## Maximum atomic spin moments for a set of crystals of three elements

The values in the table below are the maximum atomic spin moments of 13 crystals of three elements, calculated with r2SCAN using VASP. The geometries come from an earlier relaxation with PBE+U, not from these calculations. The mean atomic mass follows from the formula of each crystal and is not one of the calculated results.

```
crystal   structure  mean atomic mass (u)  max. spin moment of an atom (μB)
NbMnF7       P2_1/m                 31.20                               4.6
Mn2Ir2O7      Fd-3m                 55.12                               4.4
Fe2S3O9      P6_3/m                 25.13                               4.1
Fe4GeO8         P-1                 32.62                               4.1
V2Fe4O9      P2_1/c                 31.28                               4.0
Mn3SnO7      P2_1/m                 35.96                               3.8
LiFe3F7        C2/c                 27.95                               3.7
K2Co2F7          C2                 29.91                               3.2
CoBiO3         Pnma                 63.18                               2.9
InCoF4       P2_1/c                 41.62                               2.8
V2Cr4O13       Fmmm                 27.26                               2.2
CrP2O7         P2_1                 22.59                               2.1
MgNi2O3        Immm                 31.61                               1.6
```

As far as this table goes, the mean atomic mass shows no clear dependence on the maximum atomic spin moment. Averaged over the 3 crystals that contain manganese, the maximum atomic spin moment is 4.3 μB, compared with 3.1 μB for the rest.